Calculations with UPET 0.3.1 at the PET-OMat-S level have now been completed for 7 crystals that contain phosphorus, and the table gives their mean nearest-neighbour distance and shear modulus.

| crystal | structure | mean nearest-neighbour distance (Å) | shear modulus (GPa) |
|---|---|---|---|
| MnCrP | P4/nmm | 2.31 | 75.47 |
| Al4Ga4P3N5 | I-42m | 2.05 | 68.22 |
| Al2AsP | P4/mmm | 2.60 | 45.64 |
| Ga4In4SbAs5P2 | Fmm2 | 2.54 | 30.09 |
| GaIn5As2P4 | P1 | 2.52 | 31.20 |
| MgVAsP | P-6m2 | 2.52 | 38.67 |
| MnFeP2 | Cm | 2.25 | 101.04 |

As a rule, a higher shear modulus goes along with a smaller mean nearest-neighbour distance in this table. The trend does not hold for Al2AsP and GaIn5As2P4. Although Al2AsP has the higher shear modulus (45.64 GPa against 31.20 GPa), its mean nearest-neighbour distance is larger: 2.60 Å against 2.52 Å. The largest mean nearest-neighbour distance in the table belongs to Al2AsP, at 2.60 Å, and the smallest to Al4Ga4P3N5, at 2.05 Å.